Calculations with r2SCAN in the unnamed code gave maximum atomic spin moment, gap between filled and empty levels and maximum shift of a host atom for 9 point defects in crystals that contain oxygen, as tabulated below.

```
crystal,crystal structure,defect,max. spin moment of an atom (μB),gap between filled and empty levels (eV),max. shift of a host atom (Å)
ScInSi2O7,C2,"In interstitial, cell of 34 atoms",0.075,0.7,0.7
Y2Ti2O7,Fd-3m,"Li interstitial, cell of 45 atoms",0.182,0.4,0.2
NaTi2BiO6,R3,"Bi vacancy, cell of 39 atoms",0.198,0.4,0.4
KClO3,R3m,"Cl vacancy, cell of 44 atoms",0.299,1.8,1.2
CsIO3,R3m,"I interstitial, cell of 36 atoms",0.352,1.3,2.0
ZrTi3O8,P2,"Ti vacancy (site 1 of 3), cell of 23 atoms",0.781,0.7,0.6
ThO2,Pnma,"Th vacancy, cell of 23 atoms",0.868,0.0,0.5
Li2CuWMoO8,P1,"Li vacancy (site 2 of 2), cell of 25 atoms",0.925,0.3,0.3
Ba2TiPbO6,P4mm,"Ti vacancy, cell of 39 atoms",0.940,0.0,0.2
```

In most pairs of crystals, the one with the larger maximum shift of a host atom also has the larger gap between filled and empty levels. The Th vacancy in ThO2 and the Li interstitial in Y2Ti2O7 run against this tendency. The Th vacancy in ThO2 has the larger maximum shift of a host atom, 0.5 Å against 0.2 Å, yet its gap between filled and empty levels is smaller: 0.0 eV against 0.4 eV.